# Crystals of space group Cm that contain carbon: calculated density and volume per atom

For 8 crystals of space group Cm that contain carbon, the density and volume per atom given below were computed with GPAW at the PBE level. The mean atomic mass is not a computed quantity but follows directly from the chemical formula.

```
crystal    mean atomic mass (u)  density (g/cm³)  volume per atom (Å³)
TiNb5C5                   52.04            7.184                  12.0
SiGe5C4                   43.93            5.266                  13.9
Si6GeSnC8                 28.50            4.133                  11.5
Si5SnC6                   27.60            4.026                  11.4
Si5SnC4                   30.72            3.844                  13.3
Si2GeC                    35.20            3.827                  15.3
Si7Ge2C                   35.39            3.150                  18.7
Si8SnC3                   31.62            3.048                  17.2
```

A higher density is, for the most part, accompanied by a smaller volume per atom. A counterexample is given by TiNb5C5 and Si5SnC6. With a density of 7.184 g/cm³, TiNb5C5 exceeds Si5SnC6 (4.026 g/cm³) in this respect, but its volume per atom, 12.0 Å³, is larger than the 11.4 Å³ found for Si5SnC6. The atoms of TiNb5C5 occupy more space than those of Si5SnC6, yet TiNb5C5 is denser. The explanation lies in the heavier atoms of TiNb5C5, whose mean atomic mass of 52.04 u exceeds the 27.60 u of Si5SnC6. Of all entries, Si7Ge2C shows the largest volume per atom, 18.7 Å³, whereas the volume per atom of Si5SnC6, 11.4 Å³, is the smallest.